Results for crystals that contain oxygen: net spin moments per atom

This table contains net spin moments per atom of 9 crystals that contain oxygen, computed at the RPBE level with Quantum ESPRESSO 7.5. All structures had previously been relaxed using PBEsol. The mean atomic mass is not a calculated result. It follows directly from the chemical formula.

| crystal | structure | net moment per atom (μB) | mean atomic mass (u) |
|---|---|---|---|
| Mn3TeO6 | R3 | 0.50 | 39 |
| BaSrMnWO6 | R-3m | 0.46 | 56 |
| Sr2MnWO6 | Fm-3m | 0.35 | 51 |
| V2MoSnO8 | Immm | 0.33 | 37 |
| W2MoSnO8 | Immm | 0.16 | 59 |
| La2MoN2O2 | P-6m2 | 0.16 | 62 |
| Sr2NbRuO6 | P4/mbm | 0.12 | 47 |
| Sr2NbRuO6 | I4/m | 0.10 | 47 |
| AlRuSb2O6 | C2/m | 0.08 | 47 |

No clear relation between the net spin moment per atom and the mean atomic mass is seen in this table. The net spin moment per atom is largest for Mn3TeO6 and smallest for AlRuSb2O6, with values of 0.50 μB and 0.08 μB respectively. The mean net spin moment per atom is 0.44 μB for the 3 crystals that contain manganese and 0.16 μB for all others.

Whether all of these crystals can be made is not shown by calculations of this kind, and some exist only on paper.